# Table of Young's modulus, longitudinal speed of sound and density for crystals that contain magnesium

This table covers Young's modulus, longitudinal speed of sound and density for 10 crystals that contain magnesium. The numbers come from calculations. They were run in the unnamed plane-wave code with HISS.

| crystal | Young's modulus (GPa) | longitudinal speed of sound (km/s) | density (g/cm³) |
|---|---|---|---|
| Mg2Sc6N (Fm-3m) | 119 | 6.770 | 2.89 |
| Mg2Sc6O (Fm-3m) | 112 | 6.600 | 2.93 |
| Mg3ZnSi2 (Pn-3m) | 112 | 6.821 | 2.68 |
| BaMgAl3 (I-4m2) | 94 | 5.627 | 3.22 |
| BaMgGa3 (I-4m2) | 90 | 4.335 | 5.21 |
| MgZnS2 (P3m1) | 72 | 5.923 | 3.03 |
| MgS (wurtzite) | 58 | 6.598 | 2.08 |
| Mg2AlAgSe4 (I-42m) | 51 | 4.420 | 4.09 |
| MgAg2SiSe4 (I-42m) | 47 | 3.989 | 4.82 |
| BaMgSi3 (I-4m2) | 36 | 4.350 | 3.69 |

A higher density mostly goes with a lower longitudinal speed of sound. The link is not strict. Not every pair fits. Mg2Sc6N has the higher density, 2.89 g/cm³ compared with 2.08 g/cm³ for MgS. Its longitudinal speed of sound, 6.770 km/s, is higher than the 6.598 km/s of MgS. Among these crystals, BaMgGa3 has the highest density. MgS has the lowest one.